### Table of maximum gap near the Fermi level and maximum atomic spin moment for point defects in crystals that contain oxygen

This table reports the maximum gap near the Fermi level and maximum atomic spin moment of 9 point defects in crystals that contain oxygen, calculated with r2SCAN using VASP 6.6.1. All crystal structures were relaxed beforehand with LDA.

\begin{tabular}{lrrrr}
\hline
crystal & crystal structure & defect & max. gap near the Fermi level (eV) & max. spin moment of an atom (μB) \\
\hline
MgZnO2 & P-4m2 & Ag-doped, cell of 32 atoms & 1.5 & 0.34 \\
Na3ClO & Pm-3m & Na vacancy, cell of 34 atoms & 2.9 & 0.31 \\
CrClO & – & 25\% Se, sheet & 0.4 & 2.86 \\
Li2MnO3 & C2/m & Mn-on-Li antisite (site 2 of 3), cell of 36 atoms & 1.0 & 3.84 \\
MgO & rock salt & Mg vacancy, cell of 53 atoms & 5.9 & 0.18 \\
KLiMnO2 & C2/m & O vacancy (5-fold site), cell of 29 atoms & 1.0 & 4.38 \\
LiLa4CuO8 & Cmmm & F interstitial, cell of 29 atoms & 1.1 & 0.16 \\
Li2NbBiO6 & R3 & Ti-doped, cell of 40 atoms & 2.2 & 0.09 \\
SnO2 & rutile & 6.25\% N, +3\% biaxial strain in the (001) plane & 1.7 & 0.63 \\
\hline
\end{tabular}

With 4.38 μB, the O vacancy in KLiMnO2 shows the largest maximum atomic spin moment in the table, while the smallest maximum atomic spin moment, 0.09 μB, belongs to Ti-doped Li2NbBiO6. Moving to entries with a larger maximum atomic spin moment, one usually finds that the maximum gap near the Fermi level is smaller. This does not hold for the Na vacancy in Na3ClO compared with the F interstitial in LiLa4CuO8. With a larger maximum atomic spin moment, 0.31 μB versus 0.16 μB, the Na vacancy in Na3ClO nonetheless has a larger maximum gap near the Fermi level, 2.9 eV versus 1.1 eV. Another exception concerns the Mg vacancy in MgO and Ti-doped Li2NbBiO6: the Mg vacancy in MgO has the larger maximum atomic spin moment of the two (0.18 μB versus 0.09 μB), yet its maximum gap near the Fermi level (5.9 eV) is larger than that of Ti-doped Li2NbBiO6 (2.2 eV).